Calculated elastic constant C12 and entropy at 298 K of crystals of space group P-4m2 that contain tin

Listed below are 8 crystals of space group P-4m2 that contain tin with their elastic constant C12 and entropy at 298 K. All values were computed with PET-OMAD-S using UPET 0.3.1.

| crystal | C12 (GPa) | entropy at 298 K (J/(K·mol of atoms)) |
|---|---|---|
| Si7Sn | 38.1 | 23 |
| Si3Sn | 34.5 | 27 |
| SiGe2Sn | 30.4 | 34 |
| Si5Sn3 | 29.7 | 29 |
| Si2GeSn | 28.2 | 29 |
| Ge3Sn | 25.2 | 37 |
| Ge2SnPb | 23.0 | 45 |
| GeSnPb2 | 22.4 | 50 |

- A higher elastic constant C12 generally goes with a lower entropy at 298 K.
- SiGe2Sn and Si2GeSn depart from this. SiGe2Sn has the higher elastic constant C12 (30.4 GPa against 28.2 GPa), yet its entropy at 298 K is higher (34 J/(K·mol of atoms) against 29 J/(K·mol of atoms)).
- Averaged over the 5 crystals that contain silicon, the entropy at 298 K is 28 J/(K·mol of atoms). The remaining crystals average 44 J/(K·mol of atoms).
- At the two ends of the range in entropy at 298 K stand GeSnPb2, with 50 J/(K·mol of atoms), and Si7Sn, with 23 J/(K·mol of atoms).